Calculations with BLYP+D3(BJ) in VASP supplied the volume per atom and density of the 9 crystals with the rock-salt structure shown in the table. Mean atomic masses in the table follow from the formulas and are not outputs of the calculations.

```
crystal  mean atomic mass (u)  volume per atom (Å³)  density (g/cm³)
ZrS                     61.64                  17.4             5.88
BiTe                   168.29                  33.4             8.36
SnSe                    98.84                  27.3             6.02
TaN                     97.48                  10.7            15.19
ZrB                     51.02                  14.3             5.91
HgTe                   164.09                  28.2             9.65
NaCl                    29.22                  20.8             2.33
CdS                     72.23                  20.3             5.90
CdSe                    95.69                  23.0             6.92
```

TaN shows the highest density in the table (15.19 g/cm³), while NaCl shows the lowest density (2.33 g/cm³). The density and the mean atomic mass tend to rise together in this table. TaN has a higher density than BiTe (15.19 g/cm³ against 8.36 g/cm³), yet its mean atomic mass is lower, at 97.48 u against 168.29 u. The volume per atom of BiTe is 33.4 Å³, against 10.7 Å³ for TaN. This larger volume explains why BiTe is the less dense crystal even though its atoms are heavier on average.